# Table of bulk modulus, volume per atom and Young's modulus for crystals that contain silicon

We calculate the bulk modulus, volume per atom and Young's modulus of 17 crystals that contain silicon with PET-OMat-S in UPET, and the table below gives the results.

| crystal | bulk modulus (GPa) | volume per atom (Å³) | Young's modulus (GPa) |
|---|---|---|---|
| ZnCoSiO4 (Imma) | 167 | 10.1 | 183 |
| LiNi2Si (Heusler) | 154 | 10.6 | 156 |
| SrNiSi2O6 (C2/c) | 110 | 11.8 | 160 |
| Ni3Pd3Si2Ge (P-6) | 173 | 13.1 | 156 |
| NiPd3Pt2Si3 (Pm) | 182 | 14.2 | 124 |
| ZrCu2Si2 (I4/mmm) | 142 | 14.5 | 181 |
| HfW2Si6 (C2/m) | 172 | 14.5 | 306 |
| ZrCo2Si6 (P-3m1) | 137 | 14.8 | 159 |
| ZrTi2VSi6Ge2 (C222) | 135 | 15.0 | 233 |
| YbNi2SiGe (I4mm) | 130 | 15.2 | 139 |
| Hf2Ti5IrSi8 (Pm) | 152 | 15.3 | 204 |
| HfWSi2Ge2 (C2) | 155 | 15.7 | 240 |
| Si5Ge3Sn3C5 (R3m) | 102 | 16.6 | 156 |
| LiYAlSi2 (Imm2) | 66 | 19.2 | 78 |
| Si9Ge2Sn (Cm) | 76 | 22.0 | 126 |
| Si5Pb (C2/m) | 68 | 23.3 | 100 |
| Si4Ge6SnPb (Cm) | 58 | 24.6 | 93 |

Of all entries, Si4Ge6SnPb shows the largest volume per atom (24.6 Å³) and ZnCoSiO4 the smallest volume per atom (10.1 Å³). The volume per atom tends to fall as the bulk modulus rises: where the bulk modulus is higher, the volume per atom is mostly smaller. The tendency does not hold for HfWSi2Ge2 and SrNiSi2O6. Although HfWSi2Ge2 has the higher bulk modulus of the two, 155 GPa against 110 GPa, its volume per atom of 15.7 Å³ is larger than the 11.8 Å³ of SrNiSi2O6. Among the crystals that contain tin, 3 in all, the mean volume per atom is 21.1 Å³. For the rest it is 14.8 Å³.